Films that contain scandium: calculated band gap and mean nearest-neighbour distance

The following table contains calculated band gap and mean nearest-neighbour distance for 18 films that contain scandium. All calculations used PBEsol and were run in Quantum ESPRESSO 7.5.

```
crystal          crystal structure                    film  band gap (eV)  mean nearest-neighbour distance (Å)
Sc2InN3(100)                  C2/m                   4.8 Å           0.00                                2.183
ScN(001)                 rock salt                  20.1 Å           0.00                                2.205
ScZrCu2(110)                P4/mmm                   9.0 Å           0.00                                2.640
ScSe(001)                rock salt                  21.6 Å           0.00                                2.658
ScIr3(111)              Cu3Au type                   4.5 Å           0.00                                2.645
YSc2N3(10-10)                P-3m1                  11.3 Å           0.00                                2.130
Y2Sc2InN5(100)                C2/m                   4.8 Å           0.00                                2.047
Sc2Se2O(0001)                    –  7 Å, Se at the surface           0.00                                2.392
Sc3InN4(010)                  C2/m                   4.8 Å           0.00                                2.171
ScInN2(11-20)                 R-3m                   8.1 Å           0.00                                2.177
Sc2GaN3(001)                I4/mmm                  19.7 Å           0.20                                2.129
YSc4N5(100)                   C2/m                  18.6 Å           0.22                                2.157
YScInN3(100)                  C2/m                   9.8 Å           0.83                                2.149
ScAlCu2O4(010)                C2/m                   7.6 Å           1.93                                1.851
ScAlGaN3(010)                 Imm2                   4.3 Å           1.96                                2.067
ScZnInO4(11-20)                R3m                   3.4 Å           2.39                                1.956
LaScO3(001)                   Pnma                   5.6 Å           3.49                                2.085
ScAlO3(11-20)                  R3c                  10.1 Å           3.91                                1.895
```

As a rule, though not in every case, the band gap is smaller for crystals whose mean nearest-neighbour distance is larger. The trend does not hold for YSc4N5(100) and Y2Sc2InN5(100). The mean nearest-neighbour distance is larger for YSc4N5(100) (2.157 Å) than for Y2Sc2InN5(100) (2.047 Å), but the band gap of YSc4N5(100), 0.22 eV, is larger than the 0.00 eV of Y2Sc2InN5(100). A similar mean nearest-neighbour distance does not imply a similar band gap: Y2Sc2InN5(100) and ScAlGaN3(010) have a mean nearest-neighbour distance of 2.047 Å and 2.067 Å respectively, whereas their band gaps are 0.00 eV and 1.96 eV. The values of mean nearest-neighbour distance span the interval between 1.851 Å, for ScAlCu2O4(010), and 2.658 Å, for ScSe(001).